I used UPET with PET-OMAD-S to calculate the Poisson's ratio, heat capacity at 300 K, volume per atom and transverse speed of sound of the 10 crystals of three elements in this table.

| crystal | Poisson's ratio | isobaric heat capacity at 300 K (J/(K·mol of atoms)) | volume per atom (Å³) | transverse speed of sound (km/s) |
|---|---|---|---|---|
| LiZnN (half-Heusler) | 0.2011 | 19 | 9.5 | 4.29 |
| ZrSiO4 (I4_1/a) | 0.3029 | 17 | 9.8 | 4.54 |
| YScB4 (Pmmm) | 0.1383 | 17 | 10.9 | 5.91 |
| AlMoB (Cmcm) | 0.2141 | 19 | 11.5 | 4.68 |
| Co3NiSi8 (Pm-3m) | 0.3053 | 21 | 12.6 | 4.02 |
| Ti4BeRu3 (Im-3m) | 0.2973 | 23 | 13.8 | 3.36 |
| ZrAlNi2 (Heusler) | 0.3873 | 24 | 13.9 | 2.29 |
| TaInNi2 (Heusler) | 0.3668 | 25 | 14.2 | 2.12 |
| Y4P3S (Pm-3m) | 0.2497 | 23 | 21.6 | 3.55 |
| In4AsP3 (P-43m) | 0.2915 | 23 | 26.1 | 2.45 |

- On the whole, the heat capacity at 300 K is higher where the volume per atom is larger.
- An exception is YScB4: its volume per atom is larger than that of LiZnN (10.9 Å³ against 9.5 Å³), yet its heat capacity at 300 K is lower (17 J/(K·mol of atoms) against 19 J/(K·mol of atoms)).
- Of all entries, In4AsP3 comes out with the largest volume per atom (26.1 Å³). The smallest volume per atom is that of LiZnN, at 9.5 Å³.